### The minimum direct gap, electron affinity and ionisation energy of films with (110) faces

This table holds calculated values of the minimum direct gap, electron affinity and ionisation energy for 13 films with (110) faces, obtained with PBE0@PBE in GPAW 26.7.0. We use crystal structures that were relaxed beforehand with PBEsol.

| crystal | crystal structure | film | minimum direct gap (eV) | electron affinity (eV) | ionisation energy (eV) |
|---|---|---|---|---|---|
| GaInP2(110) | Pmn2_1 | 3.6 Å | 1.55 | 3.9 | 5.4 |
| Pb3TeSe2(110) | I4/mmm | 12.5 Å | 1.79 | 3.2 | 4.9 |
| PbTe(110) | rock salt | 13.6 Å | 1.84 | 3.5 | 5.3 |
| AlP(110) | zinc blende | 5.8 Å | 1.92 | 4.7 | 6.4 |
| CdTe(110) | zinc blende | 16.1 Å | 2.57 | 3.5 | 6.0 |
| GaP(110) | zinc blende | 13.5 Å | 3.08 | 3.8 | 6.1 |
| In2Se3(110) | Imm2 | 3.9 Å | 3.40 | 3.4 | 6.7 |
| SiGe(110) | zinc blende | 3.9 Å, H-capped | 3.54 | 2.2 | 5.7 |
| BaSrO2(110) | P4/mmm | 5.4 Å | 3.65 | 0.8 | 4.4 |
| MgCdTe2(110) | I-42d | 4.6 Å | 3.83 | 2.7 | 6.5 |
| ZnS(110) | zinc blende | 11.4 Å | 4.32 | 2.9 | 7.3 |
| RbBr(110) | rock salt | 14.5 Å | 5.70 | 1.1 | 6.8 |
| Na2BrCl(110) | P4/mmm | 11.5 Å | 6.62 | 1.3 | 7.9 |

Crystals with a larger minimum direct gap tend to have a smaller electron affinity, though the relation is not strict. GaP(110) and Pb3TeSe2(110) go against this tendency: GaP(110) has the larger minimum direct gap (3.08 eV against 1.79 eV), yet its electron affinity is larger (3.8 eV against 3.2 eV). Splitting the table, we find a mean minimum direct gap of 2.18 eV for the 3 crystals that contain phosphorus and of 3.73 eV for the rest.